### Properties of crystals that contain zinc: minimum direct gaps

The following entries cover 8 crystals that contain zinc. Their minimum direct gaps are calculated values, obtained with G0W0@PBE in VASP 6.6.1. Structural relaxation had been carried out earlier with PBEsol. The mean atomic mass is not a calculated result but follows directly from the formula.

\begin{tabular}{lrr}
\hline
crystal & mean atomic mass (u) & minimum direct gap (eV) \\
\hline
ZnHgS2 (P3m1) & 82.5 & 1.09 \\
ZnCdSe2 (P-4m2) & 83.9 & 1.58 \\
MgZnCdO3 (P3m1) & 41.7 & 2.37 \\
ZnBeTe2 (P3m1) & 82.4 & 2.88 \\
ZnSiCS (P3m1) & 34.4 & 3.31 \\
ZnBeSe2 (P3m1) & 58.1 & 3.52 \\
V2Zn2O7 (C2/m) & 31.3 & 3.89 \\
ZnF2 (P3\_121) & 34.5 & 7.53 \\
\hline
\end{tabular}

The minimum direct gap ranges from 1.09 eV for ZnHgS2 to 7.53 eV for ZnF2. A larger minimum direct gap generally goes with a lower mean atomic mass in this table, with some exceptions. Compared with ZnHgS2, ZnCdSe2 has the larger minimum direct gap (1.58 eV against 1.09 eV) and yet the higher mean atomic mass (83.9 u against 82.5 u).